### Table of volume per atom, maximum zone-centre phonon frequency without LO shift, estimated Vickers hardness and effective hole mass: crystals of three elements

The volume per atom, maximum zone-centre phonon frequency without LO shift, estimated Vickers hardness and effective hole mass of 7 crystals of three elements were computed with the unnamed code, using PBE, and are shown in the following table.

| crystal | structure | volume per atom (Å³) | max. phonon at Γ, no LO shift (cm⁻¹) | estimated Vickers hardness (GPa) | hole mass (mₑ) |
|---|---|---|---|---|---|
| Al4AsP3 | Amm2 | 21.503 | 417.6 | 6.8 | 0.31 |
| Al2AsP | Cm | 22.135 | 415.9 | 6.5 | 0.29 |
| Al2AsP | C2 | 22.138 | 423.3 | 6.5 | 0.29 |
| Ga3In2N5 | C2 | 13.332 | 611.4 | 11.8 | 0.17 |
| GaIn2P3 | Cm | 24.493 | 340.0 | 5.4 | 0.16 |
| Ga2AsP | P-4m2 | 22.230 | 346.5 | 6.9 | 0.12 |
| GaAlSb2 | Pmn2_1 | 30.064 | 312.7 | 4.4 | 0.08 |

No crystal in the table exceeds the estimated Vickers hardness of Ga3In2N5, which is 11.8 GPa, and none falls below that of GaAlSb2, which is 4.4 GPa. Crystals with a larger volume per atom mostly have a lower estimated Vickers hardness. Compare Ga2AsP with Al2AsP (Cm). The volume per atom of Ga2AsP is larger (22.230 Å³ against 22.135 Å³), while its estimated Vickers hardness is higher (6.9 GPa against 6.5 GPa), contrary to the tendency. The 4 crystals that contain aluminium have a mean estimated Vickers hardness of 6.0 GPa. For the others, the mean is 8.0 GPa.